Calculated band gap and formation energy of crystals that contain sodium

The table lists the band gap and formation energy of 8 crystals that contain sodium, calculated with r2SCAN in VASP.

| crystal | structure | band gap (eV) | formation energy (eV/atom) |
|---|---|---|---|
| BaNaZrBiO6 | P4_2/mmc | 1.8 | -2.441 |
| Na3TaO8 | I-42m | 3.4 | -1.534 |
| Na2LiRh3O6 | C2/m | 1.7 | -1.408 |
| NaGa2 | I4/mmm | 0.0 | -0.059 |
| NaAsIN | R3m | 0.5 | 0.030 |
| NaB | P6_3/mmc | 0.0 | 0.035 |
| NaSiPb | P6_3/mmc | 0.0 | 0.145 |
| Th3Na | Cu3Au type | 0.0 | 0.387 |

Of all crystals listed, Th3Na has the highest formation energy (0.387 eV/atom), while BaNaZrBiO6 has the lowest formation energy (-2.441 eV/atom). A higher formation energy generally goes with a smaller band gap, although not in every case.

The tendency does not hold for Na3TaO8 and BaNaZrBiO6. Although Na3TaO8 has a higher formation energy, -1.534 eV/atom compared with -2.441 eV/atom, its band gap of 3.4 eV is larger than the 1.8 eV of BaNaZrBiO6. The mean formation energy is -1.794 eV/atom among the 3 crystals that contain oxygen and 0.108 eV/atom among the others.